### Table of minimum direct gaps for crystals of space group P-3m1

Here we compare 11 crystals of space group P-3m1. We calculate their minimum direct gaps with HSE06@PBE, using GPAW. PBE supplies the relaxed structures on which these calculations rest. The formula fixes the mean atomic mass, so no calculation enters it.

```
crystal     mean atomic mass (u)  minimum direct gap (eV)
Mg2GeO4                    26.46                    5.120
Li2AgF3                    29.79                    4.099
Ga2O3                      37.49                    3.973
Ba3ZrSn2O9                 58.98                    4.395
Na3I2Cl                    59.70                    4.184
KAg3O2                     65.78                    2.518
LaLu2YO6                   67.38                    4.926
CsLiI2                     98.41                    4.377
CsNaI2                    102.42                    4.426
CsKI2                     106.45                    4.663
Cs2RbPb3I9                141.00                    1.868
```

We see no clear link between the mean atomic mass and the minimum direct gap here. The minimum direct gap is largest for Mg2GeO4 and smallest for Cs2RbPb3I9: 5.120 eV against 1.868 eV. We follow one element down its group in CsLiI2 4.377 eV, CsNaI2 4.426 eV, CsKI2 4.663 eV. The minimum direct gap rises at every step.